For 7 point defects in crystals that contain selenium, the density of states near the Fermi level and distance to the site's neighbours were computed with VASP using PBE. The values are collected in the table below.

| crystal | crystal structure | defect | DOS within 0.4 eV of the Fermi level (states/eV per atom) | mean distance to neighbours (Å) |
|---|---|---|---|---|
| FeSe | NiAs type | 6.25% As | 1.11 | 2.5220 |
| CuSe2 | Pa-3 | 12.5% S | 0.58 | 2.4351 |
| CoSe2 | Pa-3 | 6.25% Cl | 0.56 | 2.5503 |
| PdSe2 | Pa-3 | P-doped, cell of 24 atoms | 0.56 | 2.4194 |
| NbSe2 | – | 14.3% Bi, sheet | 0.51 | 2.8971 |
| TaSe2 | – | 14.3% Y, sheet | 0.51 | 2.8332 |
| YSe | rock salt | 6.25% P | 0.51 | 2.7434 |

- The distance to the site's neighbours ranges from 2.4194 Å for P-doped PdSe2 to 2.8971 Å for NbSe2 with 14.3% Bi.
- The table shows a general tendency for the distance to the site's neighbours to decrease with increasing density of states near the Fermi level, even if individual crystals depart from it.
- The tendency is not without exceptions. Thus FeSe with 6.25% As has a higher density of states near the Fermi level than P-doped PdSe2 (1.11 states/eV per atom against 0.56 states/eV per atom), yet its distance to the site's neighbours is larger: 2.5220 Å compared with 2.4194 Å.